The following data cover 12 crystals that contain silicon. Their transverse speed of sound and bulk modulus were calculated with rigid-ion Morse, using LAMMPS 22 Jul 2025.

```
crystal              transverse speed of sound (km/s)  bulk modulus (GPa)
SiO2 (P6_222)                                    2.91                 137
TiSiO4 (P2)                                      3.08                  18
SiO2 (P3_221)                                    3.94                  38
MgZn2SiO5 (P4/nmm)                               4.01                 153
Ni4SiGeO8 (F-43m)                                4.18                 192
Mg3NiSi2O8 (Pmc2_1)                              4.19                 126
Mg2ZnSiO5 (Cmme)                                 4.33                 150
SiGe2SnO8 (P2/m)                                 4.73                 271
Mg3SiO5 (P4/nmm)                                 4.77                 146
TiSiO4 (I-4m2)                                   4.84                 224
MgSiO3 (R3c)                                     4.99                 208
TiSiGe2O8 (Cmmm)                                 5.42                 270
```

On the whole, a higher transverse speed of sound goes with a higher bulk modulus. Compare Mg3SiO5 with Ni4SiGeO8: the transverse speed of sound is 4.77 km/s for Mg3SiO5 and 4.18 km/s for Ni4SiGeO8, so higher for Mg3SiO5, whereas the bulk modulus of Mg3SiO5, 146 GPa, is lower than that of Ni4SiGeO8, 192 GPa. MgSiO3 and SiGe2SnO8 likewise break the trend. The transverse speed of sound of MgSiO3 is higher, at 4.99 km/s compared with 4.73 km/s, whereas its bulk modulus is lower: 208 GPa against 271 GPa for SiGe2SnO8. For the 3 crystals that contain germanium, the bulk modulus averages 244 GPa. The remaining entries average 133 GPa.